For 9 crystals with the wurtzite structure, the volume per atom, band gap and density were calculated with LDA. The program used was the unnamed code. The table below shows the results. Unlike the other columns, the mean atomic mass is fixed by the formula and needs no calculation.

```
crystal	mean atomic mass (u)	volume per atom (Å³)	band gap (eV)	density (g/cm³)
TaN	97.5	12.5	0.00	12.91
GaN	41.9	11.1	2.13	6.29
AgI	117.4	32.0	1.09	6.09
CdS	72.2	23.9	1.03	5.03
ZnS	48.7	18.6	2.19	4.35
GaP	50.3	19.6	1.29	4.27
BN	12.4	5.8	4.93	3.58
MgO	20.2	11.4	3.54	2.94
AlP	29.0	20.0	1.83	2.40
```

When the crystals are compared by mean atomic mass, those with a higher mean atomic mass mostly have a smaller band gap. Compare ZnS and AlP. ZnS has the higher mean atomic mass, 48.7 u against 29.0 u. Its band gap, however, is larger: 2.19 eV against 1.83 eV. Of all crystals in the table, BN has the largest band gap and TaN the smallest.